Table of electron affinity, ionisation energy and band gap for films with (100) faces

We calculated the electron affinity, ionisation energy and band gap of 11 films with (100) faces with vdW-DF-C09, using SIESTA. The results are listed below. All structures had been relaxed beforehand with PBEsol.

| crystal | crystal structure | film | electron affinity (eV) | ionisation energy (eV) | band gap (eV) |
|---|---|---|---|---|---|
| SnPb3Te2Se2(100) | C2/m | 21.6 Å | 3.6 | 3.878 | 0.282 |
| Ga3AsP2(100) | I-4m2 | 7.8 Å | 4.0 | 5.095 | 1.046 |
| MgSiO3(100) | – | 12 Å, O at the surface | 3.3 | 7.821 | 4.529 |
| CuAgS(100) | Cmcm | 5.9 Å | 3.7 | 5.489 | 1.747 |
| SiGeO4(100) | P-42_1m | 4.3 Å | 5.6 | 8.644 | 3.041 |
| AlGa2SbAs2(100) | Pmn2_1 | 8.2 Å | 4.0 | 4.893 | 0.912 |
| YNbO4(100) | P2_1 | 15.3 Å | 4.2 | 6.710 | 2.482 |
| RbLiSe(100) | P4/nmm | 11.4 Å | 1.6 | 3.802 | 2.170 |
| In2O3(100) | Pbcn | 8.0 Å | 4.7 | 5.906 | 1.209 |
| Sc4AlN5(100) | I4/m | 13.9 Å | 3.1 | 3.497 | 0.421 |
| SrHfO3(100) | I4/mcm | 5.7 Å | 1.2 | 5.098 | 3.873 |

The band gap ranges from 0.282 eV for SnPb3Te2Se2(100) to 4.529 eV for MgSiO3(100). The band gap and the ionisation energy tend to rise together: a larger band gap usually comes with a higher ionisation energy. The tendency does not hold for RbLiSe(100) and Ga3AsP2(100). Although RbLiSe(100) has a larger band gap (2.170 eV against 1.046 eV), its ionisation energy of 3.802 eV is lower than the 5.095 eV of Ga3AsP2(100).